Calculated degree of spin polarisation near the Fermi level and maximum atomic spin moment of crystals that contain iron

This table covers 10 crystals that contain iron. Its columns give the degree of spin polarisation near the Fermi level and maximum atomic spin moment, computed with LAK using VASP. Before these calculations, the crystal structures had been relaxed. The method for that was r2SCAN. The mean atomic mass needs no calculation of this kind. You can read it off the formula.

| crystal | structure | mean atomic mass (u) | degree of spin polarisation (%) | max. spin moment of an atom (μB) |
|---|---|---|---|---|
| FeRuBi2O6 | Cm | 67 | 99.9 | 4.11 |
| Al2FeCo4W | R-3m | 66 | 99.9 | 3.11 |
| FeRuSb2O6 | Cm | 50 | 99.9 | 4.11 |
| Ba2FePbO6 | Fm-3m | 63 | 95.8 | 3.52 |
| Sr2FeBiO6 | P4/mmm | 54 | 45.2 | 4.00 |
| MnFeBi2O6 | R-3 | 62 | 34.5 | 3.70 |
| BiFeO3 | cubic perovskite | 63 | 27.9 | 4.09 |
| Fe2Sb | P4/nmm | 78 | 25.9 | 2.93 |
| AlInFe4B4 | Cmmm | 41 | 16.3 | 1.70 |
| CrAl2FeCo4 | R-3m | 50 | 3.8 | 2.95 |

Now compare the degree of spin polarisation near the Fermi level with the maximum atomic spin moment. Crystals whose degree of spin polarisation near the Fermi level is higher mostly have a larger maximum atomic spin moment too. This is a tendency, not a strict rule. Compare Al2FeCo4W with BiFeO3. The degree of spin polarisation near the Fermi level is 99.9 % for Al2FeCo4W and 27.9 % for BiFeO3. The maximum atomic spin moment is 3.11 μB for Al2FeCo4W and 4.09 μB for BiFeO3. So here the trend breaks, since the maximum atomic spin moment of Al2FeCo4W is smaller.